Transverse speed of sound, volume per atom and bulk modulus of crystals of three elements

Listed here are 17 crystals of three elements and their transverse speed of sound, volume per atom and bulk modulus, each value calculated by UPET with PET-MAD-S 1.6.

```
crystal    structure  transverse speed of sound (km/s)  volume per atom (Å³)  bulk modulus (GPa)
MoSiGe          Fdd2                             4.049                14.109               170.7
Si12Ge3Sn        R3m                             3.860                21.435                79.6
Si6GeSn           Cm                             3.715                22.112                77.6
TiWSi4          Amm2                             3.699                13.755               159.3
HfWN2            P-6                             3.374                11.554               282.6
TiTaS2          Imm2                             3.344                15.102               156.6
Ta3NbC4       I4/mmm                             3.301                11.146               252.0
Ti2AlCu       I4/mmm                             3.258                14.848               119.0
Sc2GeTe         R-3m                             3.063                23.331                62.4
HfSiGe          Fdd2                             3.005                16.849               117.4
ScNbMo2         P2/m                             2.836                17.351               153.8
YGaN2           P3m1                             2.769                14.864               128.8
HfMoAs4           Cm                             2.757                18.559               106.2
AlIn5P6        P-4m2                             2.719                24.776                66.7
Ge2PbTe3       P-3m1                             2.043                29.406                44.1
Ga2TeSe2      I4_1md                             1.960                28.982                25.6
HgPbS2        P4/mmm                             1.742                24.081                61.8
```

On the whole, bulk modulus runs against volume per atom: the larger the volume per atom, the lower the bulk modulus, with exceptions. One exception: the volume per atom of TiTaS2 is larger than that of Ti2AlCu, 15.102 Å³ against 14.848 Å³, yet its bulk modulus, 156.6 GPa, is higher than 119.0 GPa. Ge2PbTe3 has the largest volume per atom at 29.406 Å³. Ta3NbC4 has the smallest volume per atom at 11.146 Å³. Mean volume per atom: 27.240 Å³ for the 3 crystals that contain tellurium, 17.181 Å³ for the others.